Listed below are 10 crystals of space group R3m together with their elastic constant C13 and elastic constant C12. These quantities were computed at the MACE-MPA-0 level, and MACE was used for all calculations.

| crystal | C13 (GPa) | C12 (GPa) |
|---|---|---|
| Hf4TeS7 | 22.1 | 21.5 |
| GeSe | 23.6 | 24.9 |
| BaZrO2 | 38.1 | 79.2 |
| HgSnTeS | 39.1 | 53.4 |
| BaHfSe2 | 42.4 | 47.1 |
| GdGa3B3 | 47.3 | 91.8 |
| GeSn2C | 56.7 | 52.7 |
| Mn2CoNiSb2 | 64.2 | 69.2 |
| MgScGaO4 | 104.9 | 124.1 |
| AlInCdO4 | 107.8 | 103.5 |

The lowest elastic constant C13 is obtained for Hf4TeS7, with 22.1 GPa, and the highest for AlInCdO4, with 107.8 GPa. On the whole, crystals with a higher elastic constant C13 are found to have a higher elastic constant C12. A deviation is observed for GeSn2C compared with BaZrO2. Its elastic constant C13 is higher (56.7 GPa against 38.1 GPa), but its elastic constant C12 (52.7 GPa) is lower than that of BaZrO2 (79.2 GPa).